Table: elastic constant C12 and Debye temperature for crystals of four elements

For 14 crystals of four elements we calculated the elastic constant C12 and Debye temperature with MACE-MPA-0+D3(BJ) in MACE 0.3.16, and the results are in the table below.

\begin{tabular}{lrrr}
\hline
crystal & structure & C12 (GPa) & elastic Debye temperature (K) \\
\hline
LaScAl2O6 & P-3m1 & 119.8 & 538 \\
Sr2HfSnO6 & P4/m & 92.8 & 506 \\
Ca2ScBiO6 & R-3 & 119.7 & 487 \\
Y2GaInO6 & P-6m2 & 118.9 & 469 \\
BaLaGaO4 & I4mm & 88.3 & 403 \\
LaGaB2O6 & R3 & 68.9 & 380 \\
Ga4SbAsP2 & P-42m & 55.5 & 327 \\
Si3Ge6SnPb2 & P31m & 41.3 & 242 \\
Li4Ga3InSe8 & R3m & 29.4 & 209 \\
GaInCdSe4 & I-4 & 29.9 & 204 \\
Cu2HgSiTe4 & I-42m & 45.8 & 188 \\
InCdSbS & R3m & 38.0 & 176 \\
GaIn3Bi2As2 & P-4m2 & 30.2 & 165 \\
Lu2GaInSe6 & P-6m2 & 67.6 & 159 \\
\hline
\end{tabular}

There is a rough trend that the Debye temperature is higher where the elastic constant C12 is higher. Lu2GaInSe6 and Li4Ga3InSe8 do not follow this. The elastic constant C12 of Lu2GaInSe6 is higher (67.6 GPa versus 29.4 GPa), but its Debye temperature of 159 K is lower than the 209 K of Li4Ga3InSe8.

Of all crystals in the table, LaScAl2O6 has the highest Debye temperature (538 K) and Lu2GaInSe6 the lowest Debye temperature (159 K). Compare LaGaB2O6 and Lu2GaInSe6. Their elastic constants C12 are close, 68.9 GPa and 67.6 GPa, while their Debye temperatures are clearly apart, 380 K and 159 K. These results don't settle whether each crystal can be made. Some of them have only ever existed on paper.